The volume per atom and density of crystals that contain oxygen, as calculated

Here are 15 crystals that contain oxygen with their volume per atom and density, calculated with MACE-MPA-0+D3(BJ) using MACE.

```json
[
  {"crystal": "Mg2Pt3O8 (R-3m)", "volume per atom (Å³)": 11.7, "density (g/cm³)": 8.308},
  {"crystal": "Ba2ScTaO6 (Fm-3m)", "volume per atom (Å³)": 14.1, "density (g/cm³)": 7.017},
  {"crystal": "NbBiO4 (Cmmm)", "volume per atom (Å³)": 14.5, "density (g/cm³)": 7.002},
  {"crystal": "LaTiAlSnO6 (F-43m)", "volume per atom (Å³)": 11.5, "density (g/cm³)": 6.202},
  {"crystal": "ZrGeO4 (I4_1/a)", "volume per atom (Å³)": 10.7, "density (g/cm³)": 5.895},
  {"crystal": "SnSiO4 (P-42_1m)", "volume per atom (Å³)": 10.0, "density (g/cm³)": 5.835},
  {"crystal": "SrO (CsCl type)", "volume per atom (Å³)": 15.2, "density (g/cm³)": 5.644},
  {"crystal": "K2NbBiO6 (Fm-3m)", "volume per atom (Å³)": 14.1, "density (g/cm³)": 5.602},
  {"crystal": "Y2O3 (P-3m1)", "volume per atom (Å³)": 13.6, "density (g/cm³)": 5.522},
  {"crystal": "ScNbO4 (P-4m2)", "volume per atom (Å³)": 10.6, "density (g/cm³)": 5.254},
  {"crystal": "Sr3Zr2O7 (I4/mmm)", "volume per atom (Å³)": 15.2, "density (g/cm³)": 5.080},
  {"crystal": "SrMnO3 (P6_3/mmc)", "volume per atom (Å³)": 12.5, "density (g/cm³)": 5.057},
  {"crystal": "KNbO3 (Amm2)", "volume per atom (Å³)": 13.4, "density (g/cm³)": 4.474},
  {"crystal": "MgZnO2 (R3m)", "volume per atom (Å³)": 12.0, "density (g/cm³)": 4.196},
  {"crystal": "SiGeO4 (P312)", "volume per atom (Å³)": 16.7, "density (g/cm³)": 2.725}
]
```

I can't see any clear relation between the density and the volume per atom in this table. Mean atomic mass in u, divided by volume per atom in Å³, gives the density once you multiply by 1.6605 to convert to g/cm³. SiGeO4 has the largest volume per atom in the table, at 16.7 Å³, and SnSiO4 the smallest, at 10.0 Å³.